Crystals of space group P-3m1 and their elastic constant C11 and density

The elastic constant C11 and density of 20 crystals of space group P-3m1 were calculated with PET-OMat-S in UPET, and the results are collected in the following table. Unlike the other columns, the mean atomic mass is determined by the formula alone and was not calculated.

| crystal | C11 (GPa) | density (g/cm³) | mean atomic mass (u) |
|---|---|---|---|
| SrCaMg2H8 | 25.1 | 1.528 | 15.36 |
| AlAgTe2 | 77.1 | 6.362 | 97.51 |
| MnCrBi2 | 88.8 | 9.340 | 131.22 |
| LaCd2Ge2 | 96.6 | 6.657 | 101.80 |
| CuPtSn2 | 114.6 | 10.228 | 124.01 |
| Al6CoCu2 | 150.6 | 4.072 | 38.66 |
| CrCuS2 | 151.0 | 4.902 | 44.92 |
| MgAu2C2 | 155.4 | 10.254 | 88.45 |
| VCo2Si6 | 200.1 | 4.550 | 37.48 |
| Al3Co2 | 232.5 | 4.832 | 39.76 |
| Y2O3 | 242.3 | 5.455 | 45.16 |
| FeCo2Si6 | 243.1 | 4.882 | 38.02 |
| NbAlSiC | 252.5 | 4.824 | 40.00 |
| Fe2Co3Ge | 294.7 | 8.565 | 60.19 |
| Co2NiPt3 | 297.6 | 15.623 | 126.97 |
| NbMo2 | 331.9 | 9.540 | 94.94 |
| ZrCrN2 | 359.1 | 6.545 | 42.81 |
| ZrTiC2 | 446.6 | 5.814 | 40.78 |
| TaMoC2 | 469.8 | 11.232 | 75.23 |
| LiInB2C2 | 517.5 | 4.579 | 27.90 |

LiInB2C2 and SrCaMg2H8 mark the two ends of the elastic constant C11 range, at 517.5 GPa and 25.1 GPa respectively. Elastic constant C11 and density do not appear to be related in any clear way here.